### Calculated density and volume per atom of crystals of 5 elements

This table gathers calculated values of density and volume per atom for 14 crystals of 5 elements. The calculations used MACE-MPA-0 and were run in MACE. Unlike the other columns, the mean atomic mass follows from the composition.

| crystal | structure | density (g/cm³) | mean atomic mass (u) | volume per atom (Å³) |
|---|---|---|---|---|
| CdCuAgGeSe4 | I-4 | 5.45 | 84.0 | 25.622 |
| Sr2ZrSnS2O4 | I4/m | 4.98 | 51.3 | 17.125 |
| Li16TaNbP8O | R3 | 2.50 | 24.0 | 15.972 |
| Ti5NiSiPbB | Pm | 6.60 | 60.5 | 15.218 |
| KCaCO3F | P-6m2 | 2.51 | 22.6 | 14.937 |
| BaSrScTaO6 | F-43m | 6.47 | 54.7 | 14.035 |
| Ba2SrHfTi2O9 | Cmmm | 6.43 | 52.0 | 13.437 |
| SrCaHfTaO6 | I-4 | 7.30 | 58.3 | 13.270 |
| CaHfTiPbO6 | P-42_1m | 7.36 | 57.0 | 12.847 |
| CsKSnH6O6 | R3 | 3.46 | 26.2 | 12.563 |
| LaScAlBiO6 | I-4 | 7.00 | 51.6 | 12.239 |
| Al2GaB3P3N3 | P31m | 3.38 | 24.3 | 11.928 |
| Fe2Co6Ni6PdPt | I4mm | 9.87 | 69.9 | 11.762 |
| TaV2MoCN3 | P3m1 | 9.15 | 54.1 | 9.817 |

The mean atomic mass and the density broadly rise together: where the mean atomic mass is higher, the density is mostly higher. Compare CdCuAgGeSe4 and TaV2MoCN3: the mean atomic mass is higher for CdCuAgGeSe4 (84.0 u against 54.1 u), while the density of CdCuAgGeSe4 is lower (5.45 g/cm³ against 9.15 g/cm³).

Comparing CdCuAgGeSe4 and TaV2MoCN3, the heavier atoms of CdCuAgGeSe4 are more than offset by the room they occupy: the volume per atom is 25.622 Å³ against 9.817 Å³. This is why CdCuAgGeSe4 is less dense. The density is highest for Fe2Co6Ni6PdPt (9.87 g/cm³) and lowest for Li16TaNbP8O (2.50 g/cm³).